### Calculated bulk modulus and mean nearest-neighbour distance for crystals of three elements

For 11 crystals of three elements, we calculated the bulk modulus and mean nearest-neighbour distance with PBEsol, using GPAW, and collect the results here.

```
crystal                    bulk modulus (GPa)  mean nearest-neighbour distance (Å)
Sc3InC (Pm-3m)                            106                                 2.44
K3SbTe4 (I-43m)                            13                                 3.00
LiGaGe (half-Heusler)                      54                                 2.59
PbTiO3 (cubic perovskite)                 191                                 2.12
Hg6TeS5 (P31m)                             56                                 2.57
Li8I7Cl (Fm-3m)                            24                                 2.87
Sr3SnO (Pm-3m)                             49                                 2.76
Fe2CoGe (F-43m)                           228                                 2.45
Al2InAs3 (I-4m2)                           67                                 2.49
LiGaS2 (P-3m1)                             64                                 2.50
KNa2P (Heusler)                            25                                 3.10
```

In this set, the bulk modulus is highest for Fe2CoGe (228 GPa) and lowest for K3SbTe4 (13 GPa). As the mean nearest-neighbour distance rises, the bulk modulus mostly drops, though not in every case. Compare Fe2CoGe and Sc3InC: Fe2CoGe has the larger mean nearest-neighbour distance, 2.45 Å against 2.44 Å, yet its bulk modulus of 228 GPa is higher than the 106 GPa found for Sc3InC. For Sc3InC and Fe2CoGe, the mean nearest-neighbour distance barely differs (2.44 Å, 2.45 Å), while the bulk modulus does (106 GPa, 228 GPa).